### Density, volume per atom and effective hole mass of crystals of space group C2/m

Values: density, volume per atom and effective hole mass of 13 crystals of space group C2/m, obtained from rev-vdW-DF2 calculations run in CP2K.

```
crystal     density (g/cm³)  volume per atom (Å³)  hole mass (mₑ)
WMoTe4                  8.2                 26.79           1.298
PtSn3Se8                6.4                 25.53           0.229
SnSeS                   5.1                 25.13           0.708
ZrSeS                   4.6                 24.11           0.278
Nb2Sn3S10               4.2                 22.57           0.742
Zr2PtSnS8               4.7                 22.26           0.551
ZrHf3S8                 5.6                 21.64           0.648
PtSnS4                  5.8                 21.26           0.528
TaPb2BiO6               9.7                 15.44           0.512
Ca2CdC3N6               3.0                 14.22           1.114
CaCd2C3N6               3.8                 13.86           1.343
SiGe4PbN8               6.9                 10.96           0.843
Sc2Al2InN5              5.2                 10.58           0.504
```

Sorting by volume per atom gives no clear order in effective hole mass. PtSn3Se8 and SnSeS almost match in volume per atom (25.53 Å³ against 25.13 Å³). Their effective hole masses, 0.229 mₑ and 0.708 mₑ, do not.